## The maximum zone-centre phonon frequency without LO shift and minimum optical phonon frequency of crystals that contain titanium

Calculations with MACE-MPA-0 in MACE yield the maximum zone-centre phonon frequency without LO shift and minimum optical phonon frequency of the 8 crystals that contain titanium in the table.

| crystal | max. phonon at Γ, no LO shift (cm⁻¹) | min. optical phonon at Γ (cm⁻¹) |
|---|---|---|
| Ti2V2CN (Pm) | 618.8 | 82 |
| TiW (Cmme) | 171.0 | 42 |
| Ca3Ti2SnO9 (Cm) | 789.0 | −29 |
| TiTaSiGe (Pmmm) | 354.0 | −36 |
| ZrHfTiO6 (P3m1) | 631.7 | −90 |
| LaTi2NbO7 (Cmcm) | 610.1 | −132 |
| CaTi2PbO6 (Cmcm) | 767.2 | −170 |
| TiAg2PbO4 (I-4m2) | 555.1 | −302 |

In this table, the minimum optical phonon frequency and the maximum zone-centre phonon frequency without LO shift show no clear connection. The minimum optical phonon frequency of Ti2V2CN, 82 cm⁻¹, is the highest in the table, and that of TiAg2PbO4, −302 cm⁻¹, is the lowest. A negative entry in the table of phonon frequencies stands for an imaginary frequency and indicates that the structure is unstable in this form. Calculations of this kind do not show whether all of these crystals can be made, and some exist only on paper.